Point defects in crystals that contain nickel: computed distance to the site's neighbours and maximum atomic spin moment

The table below lists distance to the site's neighbours and maximum atomic spin moment for 12 point defects in crystals that contain nickel, all calculated with PBE in the unnamed plane-wave code.

```
crystal     crystal structure                                             defect  mean distance to neighbours (Å)  max. spin moment of an atom (μB)
Ni3Pd                  P4/mmm                                           12.5% Ag                            2.667                             0.734
NiAgAuPd                   Cm                                           11.1% Cu                            2.761                             0.467
FeNi4Ir2Ge               Pmmm  12.5% Cu, −0.5% biaxial strain in the (100) plane                            2.611                             2.876
Al2CoNi               Heusler                         Fe-doped, cell of 32 atoms                            2.490                             0.833
FeNi6                    R-3m                                           4.17% Mn                            2.526                             3.071
FeCo6Ni5                 P3m1                                             20% Pd                            2.613                             2.553
Fe2CoNi2                   Cm                                           7.14% Mn                            2.551                             2.970
Ni4Pd3                   R-3m                                           8.33% Li                            2.682                             0.804
FeNi5O6                  C2/m                         Li-doped, cell of 24 atoms                            2.166                             3.626
Ni3W4                    Fmm2                                             25% Mn                            2.652                             2.408
YNi5                   P6/mmm                         Sr-doped, cell of 36 atoms                            3.088                             0.402
CoNiCu2                    Cm                         Al-doped, cell of 24 atoms                            2.550                             1.604
```

Sr-doped YNi5 comes out on top for distance to the site's neighbours with 3.088 Å, while Li-doped FeNi5O6 sits at the bottom with 2.166 Å. Sorting by maximum atomic spin moment mostly sorts by distance to the site's neighbours in reverse: crystals with a larger maximum atomic spin moment generally show a smaller distance to the site's neighbours.

Compare FeNi4Ir2Ge with 12.5% Cu with Fe-doped Al2CoNi: FeNi4Ir2Ge with 12.5% Cu has the larger maximum atomic spin moment, 2.876 μB against 0.833 μB, and still its distance to the site's neighbours is larger, 2.611 Å against 2.490 Å. Another exception is FeCo6Ni5 with 20% Pd compared with Al-doped CoNiCu2. FeCo6Ni5 with 20% Pd has the larger maximum atomic spin moment (2.553 μB against 1.604 μB), yet its distance to the site's neighbours of 2.613 Å is larger than the 2.550 Å of Al-doped CoNiCu2. The 5 crystals that contain iron have a mean distance to the site's neighbours of 2.493 Å, against 2.699 Å for the rest.